**Table of lattice parameter c and formation energy for crystals of space group Pnnm**

The table lists the lattice parameter c and formation energy of 11 crystals of space group Pnnm. All values were calculated with r2SCAN in GPAW.

| crystal | c (Å) | formation energy (eV/atom) |
|---|---|---|
| MgGe2B2 | 3.52 | 0.301 |
| MgSi2B2 | 3.40 | 0.145 |
| W2C | 3.02 | -0.051 |
| CrB4 | 2.85 | -0.260 |
| MgB2C2 | 2.77 | -0.263 |
| NiAs2 | 3.56 | -0.289 |
| PtGe2 | 2.97 | -0.331 |
| FeP2 | 2.72 | -0.417 |
| PtO2 | 3.15 | -0.613 |
| OsP2 | 2.94 | -0.617 |
| CaCl2 | 4.15 | -2.733 |

The largest value of the lattice parameter c is 4.15 Å, for CaCl2. The smallest is 2.72 Å, for FeP2. The formation energy varies without a clear pattern as the lattice parameter c changes.